What you see in the table are the effective electron mass, effective hole mass and minimum direct gap of 10 crystals of space group P3m1, calculated with PBE using SIESTA. One thing to keep in mind is that the structures were relaxed with r2SCAN before these calculations were done. The mean atomic mass is just the formula's atomic masses averaged, so it is not an output of the calculations.

| crystal | electron mass (mₑ) | hole mass (mₑ) | mean atomic mass (u) | minimum direct gap (eV) |
|---|---|---|---|---|
| Zn2CdSe3 | 0.1 | 0.312 | 80 | 0.964 |
| LaYO3 | 1.0 | 1.112 | 55 | 4.428 |
| Zn4CdS5 | 0.2 | 0.642 | 53 | 1.663 |
| ScIn2BN4 | 0.2 | 0.424 | 43 | 0.778 |
| InAlN2 | 0.1 | 0.446 | 42 | 0.479 |
| Mg3Zn3SeS5 | 0.2 | 0.461 | 42 | 2.092 |
| Ga2InBN4 | 0.2 | 0.462 | 40 | 1.074 |
| YGa2BN4 | 0.2 | 0.748 | 37 | 1.797 |
| ScGa2BN4 | 0.8 | 0.789 | 31 | 2.608 |
| GaAlN2 | 0.3 | 0.664 | 31 | 2.719 |

The minimum direct gap spans from 0.479 eV for InAlN2 up to 4.428 eV for LaYO3. The effective electron mass and the minimum direct gap mostly go up together here. Where the effective electron mass is larger, the minimum direct gap is usually larger too. ScIn2BN4 and Zn2CdSe3 go against the trend. ScIn2BN4 has the larger effective electron mass of the two (0.2 mₑ versus 0.1 mₑ), but its minimum direct gap of 0.778 eV is smaller than the 0.964 eV we get for Zn2CdSe3. Averaged over the 3 crystals that contain indium, the minimum direct gap is 0.777 eV. Over the remaining crystals it is 2.324 eV.

These results say nothing about whether every crystal here can be made. Some are known only on paper.